The table lists the formation energy and lattice parameter a of 9 crystals of space group P2_13, calculated with PBEsol in the unnamed plane-wave code.

| crystal | formation energy (eV/atom) | a (Å) |
|---|---|---|
| OsPb | 1.10 | 5.31 |
| OsGe | 0.08 | 4.88 |
| AuSnSb | −0.15 | 6.64 |
| BeAu | −0.21 | 4.66 |
| PdTeSe | −0.32 | 6.36 |
| RuTeSe | −0.41 | 6.15 |
| NiSi | −0.50 | 4.47 |
| PtSbAs | −0.51 | 6.22 |
| LaRhSi | −0.96 | 6.33 |

No clear relation between the formation energy and the lattice parameter a is apparent in the table.